### Table of net spin moment per atom and work function, films that contain chromium

The table below lists net spin moment per atom and work function for 9 films that contain chromium, calculated with PBE in CP2K. Before these calculations, all crystal structures were relaxed with PBEsol.

```
crystal	crystal structure	film	net moment per atom (μB)	work function (eV)
CrTe(11-20)	NiAs type	6.0 Å	1.9	4.1
CrSb(10-10)	NiAs type	6.8 Å	1.5	4.8
CrPtSb2(10-10)	P-3m1	14.3 Å	0.8	4.6
Cr3Te4(110)	C2/m	3.7 Å	1.4	4.5
Nb2CrFe(110)	P4/mmm	8.6 Å	0.4	4.4
CrSb2(001)	Pnnm	4.7 Å	1.1	3.9
CrCuS2(11-20)	R3m	5.2 Å	0.8	4.8
TaCrO4(010)	Cmmm	9.8 Å	0.5	5.4
NaCrSe2(11-20)	R-3m	5.6 Å	0.8	4.0
```

Sorted by work function, the net spin moment per atom values are scattered without a clear pattern. Of all entries, CrTe(11-20) has the largest net spin moment per atom, at 1.9 μB. Nb2CrFe(110) has the smallest, at 0.4 μB.